Results for crystals that contain nickel: formation energy and density

For this part of the work we calculated the formation energy and density of 12 crystals that contain nickel, using PBE as implemented in VASP, and the results are collected in the table below.

| crystal | structure | formation energy (eV/atom) | density (g/cm³) |
|---|---|---|---|
| MnAl4Ni | I4/mmm | -0.37 | 3.97 |
| Li3Mg2In2Ni | P-4m2 | -0.24 | 4.28 |
| TiNiSi4 | Amm2 | -0.20 | 4.48 |
| Co3Ni2Si10 | C2/m | -0.46 | 4.92 |
| Ti2ZnNiO6 | R3 | -2.25 | 5.02 |
| Zr2NbNiSi4 | Pm | -0.59 | 5.83 |
| Co2NiPtSi8 | P2/m | -0.44 | 5.99 |
| Ti2NiRu | P4/mmm | -0.54 | 7.51 |
| In2Ni | I4/mcm | -0.12 | 8.34 |
| Ni2Pt2RuSi4 | P3m1 | -0.27 | 8.91 |
| NiRh7 | Im-3m | 0.32 | 11.45 |
| Ni3Pt3Si2Ge | P-6 | -0.55 | 12.36 |

The density ranges from 3.97 g/cm³ for MnAl4Ni up to 12.36 g/cm³ for Ni3Pt3Si2Ge. Knowing the formation energy of a crystal in this table tells us little about its density.